For 16 crystals that contain scandium I computed the density, density of states near the Fermi level and mean nearest-neighbour distance with WC. The calculations were carried out in Quantum ESPRESSO 7.5, and the table summarizes the results.

| crystal | density (g/cm³) | DOS within 0.2 eV of the Fermi level (states/eV per atom) | mean nearest-neighbour distance (Å) |
|---|---|---|---|
| ScCo3B2 (P6/mmm) | 6.791 | 0.51 | 2.155 |
| Sc3GaO (Pm-3m) | 4.594 | 0.58 | 2.330 |
| Sc2ZnPd (Heusler) | 6.116 | 0.63 | 2.847 |
| MgSc (CsCl type) | 2.523 | 1.24 | 3.094 |
| ScSn3As4 (Pm-3m) | 6.388 | 0.26 | 2.834 |
| ScNi3B2 (P6/mmm) | 6.572 | 0.64 | 2.187 |
| ScCdAg2 (Heusler) | 8.425 | 0.62 | 2.880 |
| Sc2Ge2B (I4/mmm) | 4.498 | 0.57 | 2.235 |
| ScInAg2 (Heusler) | 8.343 | 0.39 | 2.895 |
| ScTiSi (P4/nmm) | 3.791 | 0.86 | 2.708 |
| ScAlAg2 (Heusler) | 6.896 | 0.39 | 2.823 |
| Sc3InO (Pm-3m) | 5.195 | 0.64 | 2.380 |
| ScPt3 (Cu3Au type) | 16.861 | 0.67 | 2.800 |
| Sc3AlO (Pm-3m) | 3.614 | 0.64 | 2.349 |
| MgScAg2 (Heusler) | 6.396 | 0.66 | 2.886 |
| ScN (rock salt) | 4.380 | 0.03 | 2.236 |

At 1.24 states/eV per atom, the density of states near the Fermi level of MgSc is the highest in the table. The lowest density of states near the Fermi level, 0.03 states/eV per atom, belongs to ScN. The density and the density of states near the Fermi level show no consistent relation across these crystals. Along Sc3AlO 0.64 states/eV per atom, Sc3GaO 0.58 states/eV per atom, Sc3InO 0.64 states/eV per atom, where one element descends its group, the density of states near the Fermi level follows no single direction.